### Crystals that contain tin: calculated formation energy and volume per atom

Calculated values only: formation energy and volume per atom of 13 crystals that contain tin, obtained with MACE 0.3.16 at the MACE-MPA-0 level.

| crystal | structure | formation energy (eV/atom) | volume per atom (Å³) |
|---|---|---|---|
| Ge2SnC3 | Imm2 | 0.5119 | 13.331 |
| Sn3N4 | I-43d | 0.2653 | 15.491 |
| Si3Ge5Sn2 | I-4m2 | 0.0742 | 24.314 |
| Si7Sn | Pmm2 | 0.0620 | 22.136 |
| FeSn2 | I4/mcm | 0.0315 | 19.029 |
| Cu4SnAs | P4mm | 0.0269 | 15.380 |
| Cu2AgAuSn2 | I4mm | -0.0207 | 18.852 |
| Cu2SnS3 | Cc | -0.3375 | 20.356 |
| HfSnS4 | I-4 | -0.7635 | 32.160 |
| La3AgSnS7 | P6_3 | -1.5171 | 24.125 |
| SiGeSnO6 | P2 | -2.0421 | 17.605 |
| Sr2RuSnO6 | P4/mcc | -2.1063 | 13.208 |
| Si2GeSnO8 | Cmmm | -2.1975 | 9.539 |

Of all entries, Ge2SnC3 has the highest formation energy (0.5119 eV/atom) and Si2GeSnO8 the lowest (-2.1975 eV/atom). Plotted against each other, formation energy and volume per atom show no clear pattern for these crystals. The 3 crystals that contain oxygen have a mean formation energy of -2.1153 eV/atom. The others average -0.1667 eV/atom.